The density of states near the Fermi level and work function shown in the table for 11 films with (100) faces are not measured but computed, using r2SCAN as implemented in VASP. The structures used here were not relaxed with the same method but had been relaxed beforehand with PBEsol.

\begin{tabular}{lrrrr}
\hline
crystal & crystal structure & film & DOS within 0.2 eV of the Fermi level (states/eV per atom) & work function (eV) \\
\hline
HfWO4(100) & Pmmm & 7.6 Å & 0.2 & 3.5 \\
Al5Ni2(100) & C2/m & 8.9 Å & 0.3 & 4.1 \\
ZrHfTi4N6(100) & C2/m & 13.8 Å & 0.4 & 3.2 \\
YCuAgSi2(100) & – & 8 Å, Ag at the surface & 0.4 & 4.4 \\
LaCo2B2(100) & I4/mmm & 3.6 Å & 0.4 & 3.4 \\
RuO2(100) & P4\_2/mnm & 11.2 Å & 0.5 & 5.8 \\
YNi2Si2(100) & I4/mmm & 5.9 Å & 0.6 & 4.2 \\
Ir2SeO3(100) & – & 9 Å, Se at the surface & 0.6 & 5.1 \\
IrW(100) & – & 11 Å, Ir at the surface & 0.7 & 5.1 \\
IrO2(100) & rutile & 6.7 Å & 0.7 & 6.5 \\
Rh2IrSn(100) & I4/mmm & 5.9 Å & 0.8 & 4.9 \\
\hline
\end{tabular}

A general trend links the two properties, in that a higher density of states near the Fermi level usually comes with a larger work function. A counterexample is provided by Rh2IrSn(100), whose density of states near the Fermi level of 0.8 states/eV per atom is higher than the 0.5 states/eV per atom of RuO2(100), while its work function (4.9 eV) is nevertheless smaller than the 5.8 eV of RuO2(100). Averaged over the 4 crystals that contain iridium, the density of states near the Fermi level comes to 0.7 states/eV per atom. The remaining crystals give a mean of 0.4 states/eV per atom.